This table contains calculated values of density and mean nearest-neighbour distance for 7 crystals that contain aluminium. The calculations used CHGNet 0.3.0 and were carried out in the chgnet package. The mean atomic mass is not a calculated result. It follows directly from the chemical formula.

```
crystal             density (g/cm³)  mean atomic mass (u)  mean nearest-neighbour distance (Å)
Al2GaInP4 (Pm)                  3.4                  45.3                                 2.40
AlAgS2 (P6_3/mmc)               4.1                  49.7                                 2.40
Al2CoPt (P3m1)                  8.9                  77.0                                 2.52
La2ScAlO6 (R-3)                 6.0                  44.6                                 2.05
YAl2InAs4 (P4/mmm)              5.2                  69.7                                 2.73
Al2CuO4 (spinel)                4.4                  25.9                                 1.93
Al3InP4 (P3m1)                  3.0                  40.0                                 2.40
```

On the whole, mean nearest-neighbour distance follows mean atomic mass. Entries with a higher mean atomic mass mostly show a larger mean nearest-neighbour distance. The tendency does not hold for Al2CoPt compared with YAl2InAs4. Although the mean atomic mass of Al2CoPt is higher (77.0 u against 69.7 u), its mean nearest-neighbour distance, 2.52 Å, is smaller than the 2.73 Å of YAl2InAs4. The largest mean nearest-neighbour distance in the table belongs to YAl2InAs4 (2.73 Å), the smallest to Al2CuO4 (1.93 Å).